Below are minimum direct gaps of 11 crystals of space group Cm. We calculated them with GPAW 26.7.0 at the RPBE+D3 level. The geometries come from an earlier relaxation with PBE. Mean atomic masses were not calculated. They were taken from the formulas.

```
crystal       mean atomic mass (u)  minimum direct gap (eV)
Sb2Te2Se                       116                     0.23
Al3Ga3Sb2As4                    69                     0.58
AlGa3Se6                        71                     0.81
Ga2AsP                          61                     0.91
MgZn5O6                         37                     1.18
AlGa3S6                         43                     1.29
Al2AsP                          40                     1.61
Si4GeC5                         25                     2.05
MgZn5S6                         45                     2.36
AlGa3O6                         33                     2.59
SiGeN2O                         29                     3.53
```

On the whole, the mean atomic mass is lower in crystals whose minimum direct gap is larger. An example against the trend: MgZn5S6 has a minimum direct gap of 2.36 eV, MgZn5O6 one of 1.18 eV. The mean atomic mass of MgZn5S6 is 45 u, which is higher than 37 u for MgZn5O6. The comparison of AlGa3O6 with Si4GeC5 gives one more exception. Here AlGa3O6 has the larger minimum direct gap of the two, at 2.59 eV compared with 2.05 eV. But AlGa3O6 has a higher mean atomic mass, at 33 u compared with 25 u for Si4GeC5. The largest minimum direct gap in the table belongs to SiGeN2O, at 3.53 eV. The smallest belongs to Sb2Te2Se, at 0.23 eV.